**Table of lattice thermal conductivity at 300 K, density, minimum direct gap and minimum optical phonon frequency for crystals that contain tellurium**

Unnamed-code calculations at the r2SCAN level gave the lattice thermal conductivity at 300 K, density, minimum direct gap and minimum optical phonon frequency of the 6 crystals that contain tellurium listed here.

| crystal | lattice thermal conductivity at 300 K (W/(m K)) | density (g/cm³) | minimum direct gap (eV) | min. optical phonon at Γ (cm⁻¹) |
|---|---|---|---|---|
| ZnCd2Te3 (P3m1) | 4.5 | 5.649 | 1.166 | 27 |
| Cd2TeSe (I-42d) | 4.7 | 5.614 | 1.035 | 39 |
| MgCd3Te2Se2 (P3m1) | 4.8 | 5.087 | 0.990 | 26 |
| Cd3TeSeS (Imm2) | 4.5 | 5.382 | 0.957 | 35 |
| Cd3HgTe4 (P3m1) | 1.9 | 6.155 | 0.570 | 20 |
| Cd4HgTe3Se2 (R3m) | 1.7 | 6.049 | 0.341 | 18 |

Density and lattice thermal conductivity at 300 K mostly move in opposite directions here. One exception: Cd2TeSe has a higher density than Cd3TeSeS (5.614 g/cm³ against 5.382 g/cm³), while its lattice thermal conductivity at 300 K is higher (4.7 W/(m K) against 4.5 W/(m K)). The density ranges from 5.087 g/cm³ for MgCd3Te2Se2 to 6.155 g/cm³ for Cd3HgTe4.